The table lists net spin moment per atom and band gap for 7 crystals that contain oxygen, calculated with HSE06 in VASP. Before the property calculations, each structure was relaxed with r2SCAN. Mean atomic masses come from the chemical formulas, not from the calculations.

```
crystal      structure  net moment per atom (μB)  band gap (eV)  mean atomic mass (u)
CrO2          P4_2/mnm                     0.667            0.0                 28.00
MnCdO3          I4/mcm                     0.600            0.7                 43.07
Li7Mn4RhO12         C2                     0.583            2.1                 23.47
TiVO4           Pmc2_1                     0.167            2.1                 27.13
Fe2O3             R-3c                     2.000            2.2                 31.94
Li7Mn4CoO12         C2                     0.583            2.3                 21.64
Mn3WO6             R-3                     1.500            2.4                 44.46
```

The net spin moment per atom is largest for Fe2O3 (2.000 μB) and smallest for TiVO4 (0.167 μB). On the whole, the net spin moment per atom is larger for crystals whose mean atomic mass is higher. The tendency fails for TiVO4 compared with Li7Mn4CoO12. Its mean atomic mass is higher (27.13 u against 21.64 u), but its net spin moment per atom is smaller (0.167 μB against 0.583 μB).